Crystals that contain phosphorus: transverse speed of sound, mean nearest-neighbour distance and elastic constant C11

We ran PBEsol calculations in VASP for 9 crystals that contain phosphorus. The table shows the resulting transverse speed of sound, mean nearest-neighbour distance and elastic constant C11.

<table>
<tr><th>crystal</th><th>transverse speed of sound (km/s)</th><th>mean nearest-neighbour distance (Å)</th><th>C11 (GPa)</th></tr>
<tr><td>In4SbAsP2 (P-4m2)</td><td>2.221</td><td>2.61</td><td>95</td></tr>
<tr><td>Ga4SbAs2P (I-42m)</td><td>2.841</td><td>2.42</td><td>107</td></tr>
<tr><td>K2Mg2SbP (P4mm)</td><td>2.550</td><td>2.98</td><td>65</td></tr>
<tr><td>CaPb2P2 (P-3m1)</td><td>1.740</td><td>2.78</td><td>83</td></tr>
<tr><td>GaBP2 (P-4m2)</td><td>4.685</td><td>2.10</td><td>233</td></tr>
<tr><td>GaIn2As2P (P-4m2)</td><td>2.463</td><td>2.51</td><td>111</td></tr>
<tr><td>BaIr2P2 (I4/mmm)</td><td>2.369</td><td>2.55</td><td>248</td></tr>
<tr><td>PtP2 (Pa-3)</td><td>3.680</td><td>2.25</td><td>431</td></tr>
<tr><td>NbP (NiAs type)</td><td>4.173</td><td>2.51</td><td>262</td></tr>
</table>

Crystals with a higher transverse speed of sound tend to have a smaller mean nearest-neighbour distance. Not all crystals follow it. K2Mg2SbP has a higher transverse speed of sound than In4SbAsP2, 2.550 km/s versus 2.221 km/s. Its mean nearest-neighbour distance, however, is larger: 2.98 Å versus 2.61 Å. Of all crystals in the table, K2Mg2SbP has the largest mean nearest-neighbour distance (2.98 Å). GaBP2 has the smallest mean nearest-neighbour distance (2.10 Å).